Crystals that contain calcium: volume per atom and minimum direct gap

The table below lists the volume per atom and minimum direct gap of 14 crystals that contain calcium, all calculated with PBEsol in VASP 6.6.1.

| crystal | structure | volume per atom (Å³) | minimum direct gap (eV) |
|---|---|---|---|
| Ca4ClF7 | Pm | 15.138 | 5.9 |
| SrCa2P2O8 | R-3m | 11.697 | 5.4 |
| Cs2CaCl4 | I4/mmm | 34.533 | 5.2 |
| Ca5Br8Cl2 | P4/n | 26.554 | 4.3 |
| CaZrO2F2 | R3m | 12.212 | 4.1 |
| CaZrTa2O8 | C2 | 11.582 | 3.7 |
| Ca2TiSnO6 | Fm-3m | 12.189 | 3.2 |
| Ca2ZrTiO6 | Fm-3m | 12.521 | 2.4 |
| SrCaTi2O6 | P4mm | 11.659 | 2.4 |
| CaMg2CdO4 | Cm | 14.281 | 1.9 |
| CaNbNO2 | P4mm | 13.374 | 1.9 |
| CaBe2P2 | P-3m1 | 15.649 | 1.3 |
| CaLiAgS2 | I-4m2 | 21.429 | 1.0 |
| CaTiCo2O6 | R32 | 9.331 | 0.3 |

- For these crystals, the minimum direct gap and the volume per atom do not appear to be related in any clear way.
- The largest volume per atom in this table is that of Cs2CaCl4, 34.533 Å³, while the smallest is that of CaTiCo2O6, 9.331 Å³.
- Splitting the table in two is useful here: the 3 crystals that contain chlorine average 25.408 Å³ in volume per atom, and the others average 13.266 Å³.